Using Quantum ESPRESSO, the densities of states near the Fermi level were calculated at the WC level for 13 crystals that contain nitrogen, and the values are summarised in the following table. The crystal structures used in these calculations had previously been relaxed with r2SCAN. The column for mean atomic mass requires no calculation, since it is fixed by the formula of each crystal.

<table>
<tr><th>crystal</th><th>DOS within 0.2 eV of the Fermi level (states/eV per atom)</th><th>mean atomic mass (u)</th></tr>
<tr><td>HfTaNbN3 (P3m1)</td><td>0.41</td><td>82</td></tr>
<tr><td>CdGeN2 (R-3m)</td><td>0.18</td><td>53</td></tr>
<tr><td>Ba2VBiN4 (P4mm)</td><td>0.16</td><td>74</td></tr>
<tr><td>HfV4N5 (I4/m)</td><td>0.53</td><td>45</td></tr>
<tr><td>ZrW2MoN4 (P3m1)</td><td>0.37</td><td>76</td></tr>
<tr><td>NbVN2 (P-6m2)</td><td>0.17</td><td>43</td></tr>
<tr><td>Mo2AlN (P6_3/mmc)</td><td>0.76</td><td>58</td></tr>
<tr><td>Al4SbN3 (Cm)</td><td>0.25</td><td>34</td></tr>
<tr><td>Ga3AsN2 (I-4m2)</td><td>0.09</td><td>52</td></tr>
<tr><td>Ga2PN (P3m1)</td><td>0.08</td><td>46</td></tr>
<tr><td>Al4AsN3 (Cm)</td><td>0.05</td><td>28</td></tr>
<tr><td>NbCr2MoN2 (P4mm)</td><td>0.42</td><td>53</td></tr>
<tr><td>TiVN2 (Pmm2)</td><td>0.79</td><td>32</td></tr>
</table>

- The highest density of states near the Fermi level in the table is that of TiVN2 (0.79 states/eV per atom), and the lowest is that of Al4AsN3 (0.05 states/eV per atom).
- No clear relationship between the density of states near the Fermi level and the mean atomic mass is apparent in this table.
- Of the crystals in the table, 3 contain molybdenum. Their mean density of states near the Fermi level is 0.52 states/eV per atom, whereas the remaining crystals average 0.27 states/eV per atom.

The calculations say nothing about the synthesisability of these crystals, some of which have been proposed only on paper.